This table gives the effective electron mass and band gap of 9 crystals that contain indium as calculated with PW91 in GPAW 26.7.0. The geometries come from a prior relaxation with PBEsol, a method other than the one used for the properties. No calculation enters the mean atomic mass, which follows from the composition given by each formula.

```
crystal	electron mass (mₑ)	band gap (eV)	mean atomic mass (u)
SrLaInO4 (I4mm)	0.77	2.934	57.9
AlInO3 (R-3c)	0.29	2.192	38.0
GaInO3 (R3c)	0.19	1.811	46.5
AlGaInN3 (Cmc2_1)	0.18	1.468	42.3
YGa2InN4 (P3m1)	0.14	0.820	49.9
AlIn2N3 (Imm2)	0.10	0.591	49.8
AlGaInAs3 (Imm2)	0.04	0.501	72.7
AlGaIn2S6 (P-6m2)	0.10	0.380	51.9
In2O3 (P3_121)	0.13	0.360	55.5
```

In most pairs of crystals, the one with the larger band gap also has the larger effective electron mass. The tendency does not hold for AlGaInAs3 compared with In2O3. With 0.501 eV its band gap is larger than the 0.360 eV of In2O3, while its effective electron mass of 0.04 mₑ is smaller than 0.13 mₑ. The band gap spans from 0.360 eV for In2O3 to 2.934 eV for SrLaInO4. Splitting the table into the 4 crystals that contain oxygen and the rest gives mean band gap values of 1.824 eV and 0.752 eV.